For each of 9 boron-doped crystals, the table gives distance to the site's neighbours and change in volume per atom. The values come from calculations with PET-OMAD-S, carried out in UPET.

```
crystal   crystal structure                     defect  mean distance to neighbours (Å)  change in volume (%)
Si15Ge                 Amm2  B-doped, cell of 32 atoms                           2.0657                  -2.9
SiGe3                  R-3m  B-doped, cell of 32 atoms                           2.1325                  -2.8
Hf6C5                  C2/m  B-doped, cell of 33 atoms                           2.3309                   0.7
Mo3P2C                  R32  B-doped, cell of 24 atoms                           2.3654                   0.5
Si3C                   P3m1  B-doped, cell of 36 atoms                           2.0370                   0.8
Si4Ge5Sn                R3m  B-doped, cell of 30 atoms                           2.1378                  -3.0
WP                  WC type  B-doped, cell of 36 atoms                           2.3647                  -1.3
Si3Ge4Sn         I2_12_12_1  B-doped, cell of 32 atoms                           2.1105                  -2.9
Si3Ge2Sn               P3m1  B-doped, cell of 24 atoms                           2.1752                  -4.0
```

- The change in volume per atom is largest for B-doped Si3C (0.8 %) and smallest for B-doped Si3Ge2Sn (-4.0 %).
- Between change in volume per atom and distance to the site's neighbours there is no evident correlation here.
- The 3 crystals that contain carbon have a mean change in volume per atom of 0.7 %, the remaining ones a mean of -2.8 %.